Crystals that contain vanadium: maximum atomic spin moments

Using PBEsol in GPAW with local orbitals, the maximum atomic spin moments were calculated for 9 crystals that contain vanadium, and these values make up the table below. The column for mean atomic mass follows from the formula alone and is therefore not a calculated result.

```
crystal	structure	mean atomic mass (u)	max. spin moment of an atom (μB)
Nb2VWO8	Cmm2	45.7	1.454
ZrVF6	Fm-3m	32.0	2.420
HfVO4	Cmmm	48.9	0.995
NbVO4	Pmma	34.6	1.446
VCo2Sn	Heusler	71.9	1.003
VWSi	half-Heusler	87.6	0.865
V2Te2S	P-6m2	77.8	1.030
TaNbV2O8	Pmm2	42.0	1.520
TaVO4	Pmma	49.3	1.577
```

Of all the crystals in the table, ZrVF6 has the largest maximum atomic spin moment at 2.420 μB, while VWSi has the smallest maximum atomic spin moment at 0.865 μB. In most cases, the crystals with a larger maximum atomic spin moment are the ones whose mean atomic mass is lower, so the two properties tend to change in opposite directions. Not all crystals fit this pattern, as the case of TaVO4 and NbVO4 shows: the maximum atomic spin moment of TaVO4 is larger (1.577 μB against 1.446 μB), while its mean atomic mass is higher (49.3 u against 34.6 u).